# Results for the density, volume per atom and maximum zone-centre phonon frequency without LO shift of crystals that contain nitrogen

Using VASP 6.6.1 and LDA, we determined the density, volume per atom and maximum zone-centre phonon frequency without LO shift of 10 crystals that contain nitrogen. The table summarizes these results. LDA usually gives volumes slightly smaller than measured, and therefore densities slightly too high.

| crystal | structure | density (g/cm³) | volume per atom (Å³) | max. phonon at Γ, no LO shift (cm⁻¹) |
|---|---|---|---|---|
| LaLuN2 | P4/mmm | 9.24 | 15.4 | 432 |
| TiSiN2O | Cc | 2.87 | 13.9 | 968 |
| In3BN4 | Cm | 6.82 | 12.5 | 895 |
| AlBAsN | R3m | 4.33 | 12.2 | 881 |
| AlBN2 | P-6m2 | 2.29 | 11.9 | 1257 |
| TaNbN2 | Pmm2 | 11.93 | 10.5 | 596 |
| Ta2NbN3 | R32 | 13.09 | 10.5 | 592 |
| Si3N4 | P6_3/m | 3.22 | 10.3 | 1054 |
| Mn3RhN | Pm-3m | 9.37 | 10.0 | 625 |
| Li2TaNbN4 | C2/m | 7.15 | 10.0 | 714 |

The density tended to fall as the maximum zone-centre phonon frequency without LO shift rose. The tendency did not hold for TaNbN2 compared with LaLuN2: with a higher maximum zone-centre phonon frequency without LO shift (596 cm⁻¹ against 432 cm⁻¹), TaNbN2 had a higher density, 11.93 g/cm³ against 9.24 g/cm³.

For the 3 crystals that contain boron, the mean maximum zone-centre phonon frequency without LO shift came to 1011 cm⁻¹. For the remaining crystals it came to 712 cm⁻¹. The maximum zone-centre phonon frequency without LO shift ranged from 432 cm⁻¹ for LaLuN2 to 1257 cm⁻¹ for AlBN2.